## A table of density, formation energy and lattice parameter a for crystals of space group P-42m

We calculated the density, formation energy and lattice parameter a of 11 crystals of space group P-42m with SevenNet-l3i5 in SevenNet and list the results below. The column of mean atomic mass is fixed by the composition and does not depend on the calculations.

```
crystal     density (g/cm³)  formation energy (eV/atom)  a (Å)  mean atomic mass (u)
Zn4TeSe2S              4.97                       −0.65  5.787                    72
Al2GaInN4              5.05                       −0.78  4.590                    37
ScGa2InN4              5.48                       −0.60  4.722                    44
Li2AuAsTe4             5.53                       −0.34  6.088                   100
HfTi3O8                6.03                       −3.06  4.875                    38
ZrHf2TiSe8             6.58                       −1.03  6.587                    94
Zr2HfGeO8              7.00                       −2.97  5.112                    47
HfSn3O8                7.79                       −1.98  5.092                    55
ZrHf2TiO8              7.84                       −3.33  5.082                    52
ZrHf3O8                9.18                       −3.45  5.098                    63
CdPtPb                11.53                       −0.23  6.674                   172
```

The smallest lattice parameter a, 4.590 Å, belongs to Al2GaInN4, and the largest, 6.674 Å, to CdPtPb. Ordered by mean atomic mass, the crystals fall roughly into the same order of lattice parameter a. The trend does not hold for HfSn3O8 relative to Zr2HfGeO8. The mean atomic mass is higher for HfSn3O8 (55 u) than for Zr2HfGeO8 (47 u), while the lattice parameter a is smaller for HfSn3O8 (5.092 Å) than for Zr2HfGeO8 (5.112 Å).